In this round I calculated surface energy, minimum direct gap and ionisation energy for 10 films with (10-10) faces using VASP with PBEsol, and I list the values here.

| crystal | crystal structure | film | surface energy (J/m²) | minimum direct gap (eV) | ionisation energy (eV) |
|---|---|---|---|---|---|
| CaLiP(10-10) | P-62m | 18.0 Å | 1.080 | 1.014 | 2.9 |
| ZrSiC2(10-10) | P6_3mc | 8.6 Å | 1.294 | 0.463 | 3.2 |
| Sc2AlN3(10-10) | P-3m1 | 10.7 Å | 3.210 | 1.033 | 4.0 |
| InAs(10-10) | wurtzite | 7.4 Å | 0.456 | 0.807 | 4.9 |
| Sc2GaN3(10-10) | P-3m1 | 5.4 Å | 2.154 | 2.097 | 5.2 |
| ZnSe(10-10) | wurtzite | 13.8 Å | 0.367 | 1.595 | 5.7 |
| MgZn3Cd2S6(10-10) | P31m | 11.7 Å | 0.384 | 2.246 | 6.2 |
| MgS(10-10) | wurtzite | 7.0 Å | 0.572 | 3.305 | 6.5 |
| BaCl2(10-10) | P-62m | 20.7 Å | 0.298 | 4.491 | 6.8 |
| Li2HfF6(10-10) | P-31m | 12.9 Å | 0.283 | 7.603 | 8.8 |

Of the crystals in the table, Li2HfF6(10-10) has the highest ionisation energy (8.8 eV) and CaLiP(10-10) the lowest ionisation energy (2.9 eV). I see a general tendency for a higher ionisation energy to go with a larger minimum direct gap. The trend does not hold for ZrSiC2(10-10) and CaLiP(10-10). Although the ionisation energy of ZrSiC2(10-10) is higher (3.2 eV compared with 2.9 eV), its minimum direct gap of 0.463 eV is smaller than the 1.014 eV of CaLiP(10-10).